# Films with (110) faces: electron affinity, mean nearest-neighbour distance, minimum direct gap and surface energy

What follows is a table of 10 films with (110) faces. The electron affinity, mean nearest-neighbour distance, minimum direct gap and surface energy given for each were calculated in GPAW with r2SCAN.

| crystal | crystal structure | film | electron affinity (eV) | mean nearest-neighbour distance (Å) | minimum direct gap (eV) | surface energy (J/m²) |
|---|---|---|---|---|---|---|
| Rb2SiF6(110) | Fm-3m | 9.2 Å | 0.866 | 1.9680 | 7.613 | 0.21 |
| LiI(110) | rock salt | 10.6 Å | 1.792 | 2.8761 | 4.234 | 0.23 |
| BeS(110) | zinc blende | 15.5 Å | 3.450 | 2.0823 | 3.829 | 0.70 |
| AlN(110) | zinc blende | 10.8 Å | 2.594 | 1.8531 | 3.411 | 2.52 |
| CaSe(110) | rock salt | 8.3 Å | 2.171 | 2.8575 | 2.616 | 0.87 |
| AlAs(110) | zinc blende | 10.1 Å | 4.437 | 2.4394 | 1.612 | 0.86 |
| GaAs(110) | zinc blende | 10.2 Å | 4.117 | 2.4426 | 1.467 | 0.73 |
| CuBr(110) | zinc blende | 10.1 Å | 3.879 | 2.4123 | 1.350 | 0.09 |
| MgSnAs2(110) | I-42d | 8.6 Å | 4.273 | 2.5741 | 1.307 | 0.66 |
| CdGeP2(110) | I-42d | 6.1 Å | 4.768 | 2.3442 | 0.824 | 0.75 |

As a broad tendency, the crystals with the larger electron affinity are those with the smaller minimum direct gap, but the tendency admits exceptions. Compare BeS(110) with CaSe(110). The electron affinity is 3.450 eV for BeS(110) and 2.171 eV for CaSe(110), so that of BeS(110) is larger. Even so, the minimum direct gap of BeS(110), 3.829 eV, is larger than that of CaSe(110), 2.616 eV.